**Density of states near the Fermi level, work function and surface energy for a set of films with (11-20) faces**

The table below lists the density of states near the Fermi level, work function and surface energy of 9 films with (11-20) faces, which we calculate with PBEsol in GPAW 26.7.0.

```
crystal         crystal structure   film  DOS within 0.2 eV of the Fermi level (states/eV per atom)  work function (eV)  surface energy (J/m²)
ZrHfCN(11-20)                 R3m  8.1 Å                                                      0.262                 3.2                  3.355
Hf2HC(11-20)                 R-3m  4.9 Å                                                      0.537                 3.5                  2.865
ZrMoN2(11-20)               P-6m2  6.0 Å                                                      0.921                 3.7                  1.941
TiWN2(11-20)                P-6m2  8.5 Å                                                      0.536                 4.3                  3.154
Re(11-20)                     hcp  4.1 Å                                                      1.214                 4.5                  3.776
NiPd(11-20)                  R-3m  8.0 Å                                                      1.633                 4.8                  2.076
InAgSeS(11-20)                R3m  5.8 Å                                                      0.492                 4.8                  0.670
MgSiAs2(11-20)               P3m1  6.0 Å                                                      0.865                 5.1                  0.426
TlAuP2(11-20)                 R3m  8.1 Å                                                      0.545                 5.2                  0.466
```

The work function is largest for TlAuP2(11-20), at 5.2 eV, and smallest for ZrHfCN(11-20), at 3.2 eV. On the whole, the surface energy falls as the work function rises, with some exceptions. The tendency does not hold for Re(11-20) and Hf2HC(11-20). With 4.5 eV against 3.5 eV, Re(11-20) has the larger work function, yet its surface energy is higher: 3.776 J/m² against 2.865 J/m². The 3 crystals that contain nitrogen have a mean work function of 3.7 eV, the others a mean of 4.7 eV.